Computed elastic constant C33 and formation energy for crystals that contain nitrogen

Using UPET 0.3.1, I obtained the elastic constant C33 and formation energy of 12 crystals that contain nitrogen at the PET-OMAD-S level. These calculated values are listed in the table.

| crystal | structure | C33 (GPa) | formation energy (eV/atom) |
|---|---|---|---|
| AlIn2Sb2N | I-4m2 | 82.6 | 0.138 |
| Pb2NCl | R-3m | 109.6 | -0.112 |
| HgSnAsN | P3m1 | 126.1 | 0.442 |
| CdSnN2 | R3m | 201.3 | 0.281 |
| YInN2 | P4/nmm | 310.0 | -0.870 |
| TiTa2N | P4/nmm | 311.4 | -0.910 |
| Ga2InN3 | P3m1 | 326.7 | -0.343 |
| HfVN2 | R-3m | 363.6 | -1.503 |
| Ta2Nb2CN | P3m1 | 382.9 | -0.784 |
| Hf3Nb2CN4 | R-3m | 409.4 | -1.546 |
| Ti3CN2 | P-3m1 | 457.2 | -1.657 |
| NbMoCN | P3m1 | 736.5 | -0.696 |

Crystals with a higher formation energy tend to have a lower elastic constant C33, although the trend is not strict. An exception is NbMoCN: its formation energy of -0.696 eV/atom is higher than that of HfVN2 (-1.503 eV/atom), but its elastic constant C33 is higher, 736.5 GPa compared with 363.6 GPa. I find the highest formation energy for HgSnAsN (0.442 eV/atom) and the lowest formation energy for Ti3CN2 (-1.657 eV/atom). The 4 crystals that contain carbon have a mean formation energy of -1.171 eV/atom, compared with -0.360 eV/atom for the remaining ones.